Computed minimum optical phonon frequency, elastic constant C12, elastic constant C11 and elastic constant C44 for crystals of space group P-6m2 that contain carbon

For 10 crystals of space group P-6m2 that contain carbon, the table gives the minimum optical phonon frequency, elastic constant C12, elastic constant C11 and elastic constant C44 as obtained from PET-OMat-S calculations carried out with UPET.

```
crystal    min. optical phonon at Γ (cm⁻¹)  C12 (GPa)  C11 (GPa)  C44 (GPa)
NbW2CN2                              138.4     202.15     643.66      203.0
Ti4AlGeC2                             99.1      82.09     288.71      110.6
TaNb2C3                               92.1     176.09     426.45       49.9
ScTiInC                               56.1      67.68     208.83       52.5
Hf4AlGeC2                             54.2      85.54     270.70      104.7
Ta6AlSiC4                             52.8     135.70     385.32      175.1
MgZr4AlC2                             49.4      61.53     208.45       36.8
LiZr4AlC2                             45.0      57.42     195.39       12.6
Ba2ScAsC                              36.3      42.05      40.65        4.6
TaSiC2                              -218.3     253.33     281.62       62.1
```

The highest minimum optical phonon frequency in the table belongs to NbW2CN2 (138.4 cm⁻¹), the lowest to TaSiC2 (-218.3 cm⁻¹). The elastic constant C11 and the minimum optical phonon frequency go roughly hand in hand: a higher elastic constant C11 usually comes with a higher minimum optical phonon frequency. The trend does not hold for TaSiC2 and MgZr4AlC2. With 281.62 GPa, TaSiC2 has the higher elastic constant C11 (against 208.45 GPa for MgZr4AlC2), but its minimum optical phonon frequency is lower: -218.3 cm⁻¹ against 49.4 cm⁻¹. The phonon frequencies are collected in the table. Following common practice, an imaginary frequency is written with a negative sign, and its presence means that this form of the structure is not stable. A calculation of this kind does not establish that a crystal can be made, and some of the crystals considered here exist only on paper.